For 6 crystals with the half-Heusler structure, the table shows densities of states near the Fermi level. These are results of rSCAN calculations run in GPAW. Relaxation of the structures was done first, with PBEsol. Unlike the other columns, mean atomic mass follows from the formula alone.

| crystal | DOS within 0.2 eV of the Fermi level (states/eV per atom) | mean atomic mass (u) |
|---|---|---|
| VNiSi | 1.1 | 46 |
| VRuSi | 1.4 | 60 |
| VPtSi | 0.6 | 91 |
| NiPtSi | 0.6 | 94 |
| MnIrSb | 0.5 | 123 |
| LuPtBi | 0.0 | 193 |

VRuSi has the highest density of states near the Fermi level in the table, at 1.4 states/eV per atom, and LuPtBi the lowest, at 0.0 states/eV per atom. Crystals with a higher mean atomic mass mostly have a lower density of states near the Fermi level. VRuSi and VNiSi are an exception. The mean atomic mass of VRuSi, 60 u, exceeds that of VNiSi, 46 u, yet the density of states near the Fermi level of VRuSi is higher: 1.4 states/eV per atom against 1.1 states/eV per atom. Mean density of states near the Fermi level: 1.0 states/eV per atom for the 3 crystals that contain vanadium, 0.4 states/eV per atom for the rest.